We run PET-OMat-S calculations in UPET on 10 crystals that contain aluminium and collect their elastic constant C11, bulk modulus, Poisson's ratio and transverse speed of sound in the table below.

| crystal | structure | C11 (GPa) | bulk modulus (GPa) | Poisson's ratio | transverse speed of sound (km/s) |
|---|---|---|---|---|---|
| ZrHfAlPd | F-43m | 112 | 109.24 | 0.4856 | 0.596 |
| Al2PdSi2 | P-3m1 | 121 | 88.49 | 0.3485 | 2.683 |
| AlGaCu | half-Heusler | 117 | 84.87 | 0.3349 | 2.391 |
| Al3Ni2Ag | P4/mmm | 184 | 130.78 | 0.3235 | 2.886 |
| AlNi3 | Cu3Au type | 246 | 185.68 | 0.3036 | 3.344 |
| Al4HgAs4Se | R3m | 111 | 61.57 | 0.2673 | 2.709 |
| Al2BAsP2 | I-4m2 | 166 | 92.57 | 0.2618 | 4.152 |
| AlInB2N4 | P-4m2 | 435 | 224.34 | 0.2500 | 5.207 |
| Al2BAs2P | P3m1 | 148 | 83.79 | 0.2485 | 3.811 |
| Al4Ga4Sb5As3 | P3m1 | 93 | 50.07 | 0.2481 | 2.572 |

- The transverse speed of sound runs from 0.596 km/s for ZrHfAlPd up to 5.207 km/s for AlInB2N4.
- Elastic constant C11 and transverse speed of sound tend to move together here: a higher elastic constant C11 usually comes with a higher transverse speed of sound.
- ZrHfAlPd breaks this: its elastic constant C11 is 112 GPa against 93 GPa for Al4Ga4Sb5As3, so it has the higher elastic constant C11, yet its transverse speed of sound of 0.596 km/s is lower than the 2.572 km/s of Al4Ga4Sb5As3.
- We also see it for AlGaCu compared with Al4HgAs4Se: AlGaCu has the higher elastic constant C11, 117 GPa to 111 GPa, while its transverse speed of sound of 2.391 km/s is lower than the 2.709 km/s we get for Al4HgAs4Se.